**Band gaps of crystals of space group Cmc2_1**

For 6 crystals of space group Cmc2_1, the table gives band gaps as calculated with BLYP in SIESTA 5.4.2. All structures had first been relaxed, using r2SCAN. Unlike the other columns, the mean atomic mass comes from the formula alone.

| crystal | mean atomic mass (u) | band gap (eV) |
|---|---|---|
| Zn2PN3 | 33.96 | 3.11 |
| VZn2N3 | 37.29 | 1.28 |
| ZrMo2N3 | 54.19 | 0.00 |
| TaZn2N3 | 58.96 | 2.38 |
| ZrWMoN3 | 68.84 | 0.00 |
| ZrW2N3 | 83.49 | 0.00 |

The mean atomic mass mostly falls as the band gap rises: a larger band gap tends to mean a lower mean atomic mass. Compare TaZn2N3 with VZn2N3: band gap 2.38 eV against 1.28 eV, mean atomic mass 58.96 u against 37.29 u. The band gap of TaZn2N3 is larger, and still its mean atomic mass is higher. Averaged over the 3 crystals that contain zirconium, the band gap is 0.00 eV, against 2.26 eV for the others. Band gaps calculated with BLYP are usually smaller than measured ones.